# Mean nearest-neighbour distance, maximum zone-centre phonon frequency without LO shift and minimum optical phonon frequency across crystals that contain zirconium

This screening covered 7 crystals that contain zirconium. Their mean nearest-neighbour distance, maximum zone-centre phonon frequency without LO shift and minimum optical phonon frequency were computed with PBE in CP2K and are collected in the table. The mean atomic mass depends only on the formula, so it is not a result of the calculations.

| crystal | structure | mean nearest-neighbour distance (Å) | max. phonon at Γ, no LO shift (cm⁻¹) | min. optical phonon at Γ (cm⁻¹) | mean atomic mass (u) |
|---|---|---|---|---|---|
| ZrWTe8 | P422 | 2.89 | 197 | 54.8 | 130 |
| ZrSnSe4 | P-4m2 | 2.70 | 222 | 45.4 | 88 |
| ZrHf3Se8 | P-42m | 2.67 | 227 | -28.7 | 105 |
| ZrAl | WC type | 3.04 | 295 | 150.5 | 59 |
| ZrHfS4 | P-4m2 | 2.55 | 372 | -65.4 | 66 |
| ZrNb3O8 | Cmmm | 2.06 | 589 | -66.8 | 41 |
| ZrSiC2 | P-4m2 | 2.01 | 711 | 224.9 | 36 |

Crystals with a higher maximum zone-centre phonon frequency without LO shift tend to have a smaller mean nearest-neighbour distance, though not without exceptions. The rule does not hold for every pair. Although ZrAl has the higher maximum zone-centre phonon frequency without LO shift (295 cm⁻¹, compared with 222 cm⁻¹ for ZrSnSe4), its mean nearest-neighbour distance of 3.04 Å is larger than the 2.70 Å of ZrSnSe4. The mean nearest-neighbour distance ranges from 2.01 Å for ZrSiC2 to 3.04 Å for ZrAl. Some frequencies in the table are listed as negative. By convention, these are imaginary frequencies, and they show that the structure, as given, is not stable.